**Volume per atom and density of crystals that contain sodium**

The volume per atom and density shown here were calculated for 13 crystals that contain sodium with UPET at the PET-OMAD-S level. The mean atomic mass needs no calculation, since it follows from each formula.

```
crystal             structure  volume per atom (Å³)  mean atomic mass (u)  density (g/cm³)
NaZn4As3               P4/mmm                19.888                 63.66             5.32
NaPbI3       cubic perovskite                47.839                122.18             4.24
Na6AsPSe4S4                P1                22.625                 43.00             3.16
NaS                  P6_3/mmc                21.695                 27.52             2.11
NaLuC4                     Cm                14.816                 41.00             4.60
NaBiS2                   Fdd2                23.184                 74.02             5.30
NaNbO3                    R3m                12.415                 32.78             4.38
NaSn                   P4/mmm                25.240                 70.85             4.66
Na2BrCl                  Amm2                25.796                 40.33             2.60
NaLaS2               I4_1/amd                24.876                 56.51             3.77
KNa2BN2                I4/mmm                15.171                 20.65             2.26
NaNbN2                   R-3m                11.839                 35.98             5.05
Na2O                     Pnma                13.255                 20.66             2.59
```

Mean atomic mass and volume per atom mostly change together, with higher mean atomic masses going along with larger volumes per atom. The trend does not always hold. NaZn4As3 has a higher mean atomic mass than Na2BrCl (63.66 u against 40.33 u), yet its volume per atom is smaller: 19.888 Å³ compared with 25.796 Å³. NaNbN2 and KNa2BN2 also run against the trend. The mean atomic mass of NaNbN2 is higher (35.98 u against 20.65 u), but the volume per atom of NaNbN2, 11.839 Å³, is smaller than the 15.171 Å³ found for KNa2BN2. No crystal in the table exceeds the volume per atom of NaPbI3, 47.839 Å³, and none falls below that of NaNbN2, 11.839 Å³.